**Computed volume per atom, basal-plane product of resistivity and mean free path and basal-plane Drude plasma energy in crystals of space group P-3m1**

Here we consider 10 crystals of space group P-3m1 and report their volume per atom, basal-plane product of resistivity and mean free path and basal-plane Drude plasma energy, which were calculated at the r2SCAN level with the unnamed plane-wave code.

| crystal | volume per atom (Å³) | basal-plane product of resistivity and mean free path (×10⁻¹⁶ Ω m²) | basal-plane Drude plasma energy (eV) |
|---|---|---|---|
| Ti2VC3 | 9.68 | 13.558 | 4.151 |
| Al3NiCu2 | 12.44 | 12.002 | 6.781 |
| Nb3C2 | 13.08 | 10.778 | 4.719 |
| In3Ir2 | 19.43 | 8.943 | 5.932 |
| ZrTi | 20.39 | 13.780 | 3.747 |
| In2AgAu2 | 21.21 | 14.036 | 6.523 |
| Sc3Sb2S | 22.68 | 20.190 | 3.643 |
| Y3Mg2Al | 26.00 | 18.802 | 3.186 |
| Y3Mg2Sn | 26.76 | 40.217 | 2.088 |
| Y3Sb2S | 26.85 | 23.727 | 3.719 |

In terms of volume per atom, the table spans from Ti2VC3, at 9.68 Å³, up to Y3Sb2S, at 26.85 Å³. In most cases, a crystal with a larger volume per atom than another also has a larger basal-plane product of resistivity and mean free path. Not every pair follows this pattern. Although In3Ir2 has a larger volume per atom than Ti2VC3, 19.43 Å³ versus 9.68 Å³, its basal-plane product of resistivity and mean free path of 8.943 ×10⁻¹⁶ Ω m² is smaller than that of Ti2VC3, which is 13.558 ×10⁻¹⁶ Ω m². The mean volume per atom is 26.54 Å³ among the 3 crystals that contain yttrium and 16.99 Å³ among the remaining ones.